Computed mean nearest-neighbour distance and density of crystals of four elements

For 15 crystals of four elements we compute the mean nearest-neighbour distance and density with MACE-MPA-0 in MACE. The table gives the values. The mean atomic mass does not come from the calculations. It follows from the formula.

```
crystal,structure,mean nearest-neighbour distance (Å),mean atomic mass (u),density (g/cm³)
InAuTeSe,R3m,2.7173,130,6.532
Pt3Ge3BC,Amm2,2.1898,103,9.643
SrCa2BiP,P4/mmm,2.9309,82,4.194
Li3TaTe2Se2,Cmm2,2.5450,77,3.776
Ti2TaPd3Si3,Amm2,2.5066,76,8.420
BaCdSO,Cmcm,2.4700,74,5.506
Zr4Al2SbP,Pm,2.6638,71,6.115
TaNbAg2S6,Pmc2_1,2.3969,68,4.733
CdGeAs4C2,P-6m2,2.4210,64,6.112
Ta2V3CN4,P3m1,2.1227,58,9.854
Si4Ge3Sn4C5,Pm,2.0848,54,5.201
InBAsN,P3m1,1.8642,54,5.710
Ba2ZnSeO6,Fm-3m,2.1004,52,6.409
Mg3ZnCd4O8,P1,2.0506,45,5.148
ZnCdC2O6,R-3,1.4875,30,4.541
```

The mean nearest-neighbour distance is largest for SrCa2BiP, at 2.9309 Å, and smallest for ZnCdC2O6, at 1.4875 Å. The table shows a tendency for the mean atomic mass to increase with the mean nearest-neighbour distance. A comparison of Zr4Al2SbP and Pt3Ge3BC runs against this tendency. Zr4Al2SbP has the larger mean nearest-neighbour distance of the two (2.6638 Å against 2.1898 Å), while its mean atomic mass (71 u) is lower than that of Pt3Ge3BC (103 u).